The density and volume per atom listed here for 8 crystals that contain iron are calculated values (EAM, LAMMPS 22 Jul 2025). Mean atomic masses come from the chemical formulas, not from the calculations.

```json
[
  {"crystal": "FeCo", "structure": "Imma", "mean atomic mass (u)": 57.39, "density (g/cm³)": 8.390, "volume per atom (Å³)": 11.36},
  {"crystal": "Fe3Co2Ni", "structure": "Cmmm", "mean atomic mass (u)": 57.35, "density (g/cm³)": 8.337, "volume per atom (Å³)": 11.42},
  {"crystal": "Fe4CoNi", "structure": "Pm", "mean atomic mass (u)": 56.83, "density (g/cm³)": 8.175, "volume per atom (Å³)": 11.55},
  {"crystal": "Fe7Co", "structure": "Cmmm", "mean atomic mass (u)": 56.23, "density (g/cm³)": 8.010, "volume per atom (Å³)": 11.66},
  {"crystal": "FeCu3", "structure": "P4/mmm", "mean atomic mass (u)": 61.62, "density (g/cm³)": 8.611, "volume per atom (Å³)": 11.88},
  {"crystal": "Fe2Ni2PdPt", "structure": "P2/m", "mean atomic mass (u)": 88.43, "density (g/cm³)": 11.888, "volume per atom (Å³)": 12.35},
  {"crystal": "Fe2PdPt5", "structure": "I4/mmm", "mean atomic mass (u)": 149.19, "density (g/cm³)": 17.843, "volume per atom (Å³)": 13.88},
  {"crystal": "FeAg", "structure": "R-3m", "mean atomic mass (u)": 81.86, "density (g/cm³)": 9.109, "volume per atom (Å³)": 14.92}
]
```

In this table, a larger volume per atom usually comes with a higher density. Not every pair fits. Although the volume per atom of Fe7Co is larger than that of FeCo (11.66 Å³, 11.36 Å³), its density, 8.010 g/cm³, is lower than the 8.390 g/cm³ of FeCo. Mean atomic mass in u divided by volume per atom in Å³ gives the density once multiplied by 1.6605, which yields g/cm³.